Listed below are the maximum zone-centre phonon frequency without LO shift and elastic constant C44 of 8 crystals of space group R-3m, as calculated with rVV10 in the unnamed code. The column of mean atomic masses is given by the formula of each crystal rather than by the calculations.

```
crystal     max. phonon at Γ, no LO shift (cm⁻¹)  C44 (GPa)  mean atomic mass (u)
GeSnSb4Te8                                   156         28                121.37
ZnCl2                                        248          6                 45.43
C                                           1563          4                 12.01
CoCl2                                        248          6                 43.28
NiCl2                                        257          7                 43.20
PbSb2Te2S2                                   225         23                110.01
MnCl2                                        239          6                 41.95
GeSb2Te4                                     157         27                118.08
```

Crystals with a higher mean atomic mass tend to have a higher elastic constant C44 as well. One deviation is seen for ZnCl2 compared with NiCl2: the mean atomic mass is higher for ZnCl2 (45.43 u) than for NiCl2 (43.20 u), whereas the elastic constant C44 of ZnCl2 (6 GPa) is lower than that of NiCl2 (7 GPa). Averaged over the 3 crystals that contain tellurium, the elastic constant C44 is 26 GPa. For the other crystals, the average is 6 GPa. Values of the elastic constant C44 range from 4 GPa for C to 28 GPa for GeSnSb4Te8.